Below are 6 crystals of space group Fm-3m with their effective hole mass, density, band gap and volume per atom. All values come from PBEsol calculations run in VASP.

| crystal | hole mass (mₑ) | density (g/cm³) | band gap (eV) | volume per atom (Å³) |
|---|---|---|---|---|
| K3PCl6 | 1.4 | 2.041 | 2.92 | 29.363 |
| K2ScTlBr6 | 0.6 | 3.627 | 2.70 | 36.943 |
| Ca6SnO8 | 1.0 | 3.780 | 3.25 | 14.266 |
| Ti2GeSnO6 | 0.4 | 5.481 | 1.24 | 11.607 |
| ZrHfSn2O6 | 0.4 | 7.200 | 1.69 | 13.910 |
| ZrTiPb2O6 | 0.4 | 8.251 | 2.32 | 13.071 |

Crystals with a larger band gap mostly have a larger effective hole mass as well. Ca6SnO8 goes against this tendency. Its band gap is larger than that of K3PCl6 (3.25 eV against 2.92 eV), yet its effective hole mass is smaller (1.0 mₑ against 1.4 mₑ). The largest band gap in the table belongs to Ca6SnO8 (3.25 eV), the smallest to Ti2GeSnO6 (1.24 eV).